Mean nearest-neighbour distance and surface energy were calculated for 8 films that contain scandium with PET-OMat-S in UPET and are collected below.

| crystal | crystal structure | film | mean nearest-neighbour distance (Å) | surface energy (J/m²) |
|---|---|---|---|---|
| Sc2Ni2Sn(100) | P4/mbm | 10.5 Å | 2.60 | 1.32 |
| Sc3AlCu2(101) | P4/mmm | 12.3 Å | 2.75 | 1.43 |
| ScZn2(001) | I4_1/amd | 5.9 Å | 2.71 | 0.85 |
| Sc5InN6(010) | C2/m | 9.7 Å | 2.13 | 2.53 |
| Y2Sc2InN5(100) | C2/m | 4.8 Å | 2.11 | 2.48 |
| ScAuGe(110) | half-Heusler | 6.7 Å | 2.70 | 1.27 |
| Sc2GeTe3Se(010) | Imm2 | 8.8 Å | 2.73 | 0.26 |
| Sc2GeTe4(100) | I-4m2 | 11.6 Å | 2.81 | 0.15 |

Range of mean nearest-neighbour distance: from 2.11 Å for Y2Sc2InN5(100) to 2.81 Å for Sc2GeTe4(100). In most rows a larger mean nearest-neighbour distance goes with a lower surface energy. Sc3AlCu2(101) vs ScZn2(001): the mean nearest-neighbour distance of Sc3AlCu2(101) is larger (2.75 Å vs 2.71 Å), its surface energy higher (1.43 J/m² vs 0.85 J/m²). Contrary to the trend. Sc3AlCu2(101) and Sc2GeTe3Se(010) match closely in mean nearest-neighbour distance (2.75 Å vs 2.73 Å) while differing in surface energy (1.43 J/m² vs 0.26 J/m²).